The table below lists band gap, effective hole mass and effective electron mass for 6 single layers. These are calculated values, obtained with GLLB-SC using GPAW 26.7.0. For the structures themselves, a relaxation with r2SCAN+rVV10 was done first, and these calculations start from it.

\begin{tabular}{lrrr}
\hline
crystal & band gap (eV) & hole mass (mₑ) & electron mass (mₑ) \\
\hline
SnPS3 & 2.818 & 0.53 & 0.79 \\
WTe2 & 1.478 & 0.39 & 0.28 \\
GeO & 4.606 & 8.60 & 0.45 \\
MoTe2 & 1.546 & 0.63 & 0.51 \\
MoO3 & 3.453 & 1.35 & 0.69 \\
PbO & 4.947 & 1.90 & 0.44 \\
\hline
\end{tabular}

The effective hole mass does not say much about the effective electron mass here. The two do not follow any clear pattern. Looking at the effective electron mass, the range runs from 0.28 mₑ for WTe2 up to 0.79 mₑ for SnPS3.